Using SIESTA 5.4.2 and revPBE, we calculated the density of states near the Fermi level and work function of 6 films that contain rhodium, and the table that follows lists them for each crystal. The structures entering these calculations come from an earlier relaxation with PBEsol.

<table>
<tr><th>crystal</th><th>crystal structure</th><th>film</th><th>DOS within 0.2 eV of the Fermi level (states/eV per atom)</th><th>work function (eV)</th></tr>
<tr><td>Rh3Si2(0001)</td><td>P-3m1</td><td>20.2 Å</td><td>0.41</td><td>4.374</td></tr>
<tr><td>TiAlCoRh(110)</td><td>P4mm</td><td>6.4 Å</td><td>0.48</td><td>4.196</td></tr>
<tr><td>Al4CuRh(100)</td><td>I422</td><td>6.0 Å</td><td>0.63</td><td>4.051</td></tr>
<tr><td>RhPbBi(010)</td><td>Ima2</td><td>10.1 Å</td><td>0.66</td><td>3.590</td></tr>
<tr><td>RhTe2(100)</td><td>Pnnm</td><td>5.4 Å</td><td>0.78</td><td>4.439</td></tr>
<tr><td>Rh2Sn(010)</td><td>Pnma</td><td>4.2 Å</td><td>1.05</td><td>4.323</td></tr>
</table>

The density of states near the Fermi level is highest for Rh2Sn(010), at 1.05 states/eV per atom, and lowest for Rh3Si2(0001), at 0.41 states/eV per atom. A plot of the work function against the density of states near the Fermi level would show the points scattered without a clear trend.